Calculated values of the work function and mean nearest-neighbour distance for 16 films with (11-20) faces are summarized below. The calculations used rev-vdW-DF2 as implemented in CP2K.

```
crystal             crystal structure                    film  work function (eV)  mean nearest-neighbour distance (Å)
ScInN2(11-20)                       –   8 Å, N at the surface               4.234                                 2.19
HfWC(11-20)                         –  8 Å, Hf at the surface               3.738                                 2.11
Sc5In5As4N6(11-20)                  –  8 Å, As at the surface               4.541                                 2.29
MoN(11-20)                    WC type                   8.5 Å               4.400                                 2.13
LuB2(11-20)                    P6/mmm                   8.0 Å               3.542                                 2.02
Ba2N(11-20)                      R-3m                   9.9 Å               2.103                                 2.59
Sc5In5Sb4N6(11-20)                  –  8 Å, Sb at the surface               4.388                                 2.36
HfN(11-20)                   wurtzite                   6.9 Å               3.872                                 2.04
Hf3Nb2W5C5(11-20)                   –  8 Å, Nb at the surface               3.953                                 2.11
InBSbN(11-20)                    P3m1                   5.4 Å               4.692                                 1.83
PdTeSe(11-20)                    P3m1                   9.8 Å               4.840                                 2.55
BaPdAs(11-20)                   P-6m2                   4.3 Å               3.512                                 2.68
Hf3Ta2W5C5(11-20)                   –  8 Å, Ta at the surface               4.107                                 2.11
Al2CS(11-20)                     R-3m                   4.8 Å               4.132                                 2.05
Zr2Hf3W5C5(11-20)                   –  8 Å, Zr at the surface               3.585                                 2.11
Pb2SeS(11-20)                    R-3m                   6.5 Å               4.346                                 2.96
```

Sorting the crystals by mean nearest-neighbour distance does not bring any clear order into their work functions. Of all entries, Pb2SeS(11-20) shows the largest mean nearest-neighbour distance and InBSbN(11-20) the smallest, at 2.96 Å and 1.83 Å respectively.